## Point defects in crystals that contain antimony: change in volume per atom and distance to the site's neighbours

Calculations with SevenNet-0+D3(BJ), performed in SevenNet, provide the change in volume per atom and distance to the site's neighbours of 11 point defects in crystals that contain antimony, which are shown in the table.

| crystal | crystal structure | defect | change in volume (%) | mean distance to neighbours (Å) |
|---|---|---|---|---|
| K3SbO4 | P2/c | Ba-doped, cell of 32 atoms | 2.2 | 2.67 |
| BiSbO4 | Cmmm | F-doped, cell of 24 atoms | 1.6 | 2.06 |
| InSb | wurtzite | 5.56% Pb | 0.9 | 2.97 |
| Al3Ga4Sb7 | R3m | Si-doped, cell of 42 atoms | −0.1 | 2.63 |
| AlIn5Sb6 | Cm | 6.67% Cd | −0.4 | 2.80 |
| SbSeI | Pnma | 12.5% Te | −1.2 | 2.99 |
| Bi3SbTe3Se3 | Cm | Ti-doped, cell of 30 atoms | −1.8 | 2.71 |
| BiSb3Te6 | R3m | 5.56% P | −1.8 | 2.68 |
| Sb4Te3Se3 | P-1 | P-doped, cell of 30 atoms | −2.0 | 2.67 |
| Ga4SbAs2P | P3m1 | C-doped, cell of 32 atoms | −2.6 | 2.10 |
| GaInSb2 | P3m1 | 25% Si | −6.0 | 2.56 |

No clear connection between the distance to the site's neighbours and the change in volume per atom can be seen among these crystals. Although Ba-doped K3SbO4 and BiSb3Te6 with 5.56% P are almost equal in distance to the site's neighbours, at 2.67 Å and 2.68 Å, their change in volume per atom differs markedly: 2.2 % against −1.8 %.